**Calculated maximum atomic spin moment and gap between filled and empty levels of point defects in crystals that contain titanium**

Below are 7 point defects in crystals that contain titanium. The maximum atomic spin moment and gap between filled and empty levels in the table come from HSEsol calculations run in VASP. These runs start from structures that had already been relaxed with PBEsol.

```
crystal     crystal structure                                            defect  max. spin moment of an atom (μB)  gap between filled and empty levels (eV)
TiO2                 I4_1/amd   25% V, +0.75% biaxial strain in the (001) plane                              0.96                                      2.37
ZrTi2Pb3O9               Pmm2                        Ag-doped, cell of 30 atoms                              0.39                                      1.71
TiGeN2O                    Cm                                           8.33% C                              0.35                                      1.58
BaTiO3                   Pmm2  16.7% C, +1.5% biaxial strain in the (100) plane                              0.77                                      0.81
PbTiO3                   P4mm                                          8.33% Cl                              0.77                                      0.67
HfTi3O8                  Amm2                                           12.5% F                              0.45                                      0.49
BaSrTi2O6                Amm2                                           16.7% N                              0.57                                      0.00
```

Sorting by maximum atomic spin moment does not put the gap between filled and empty levels in any recognizable order.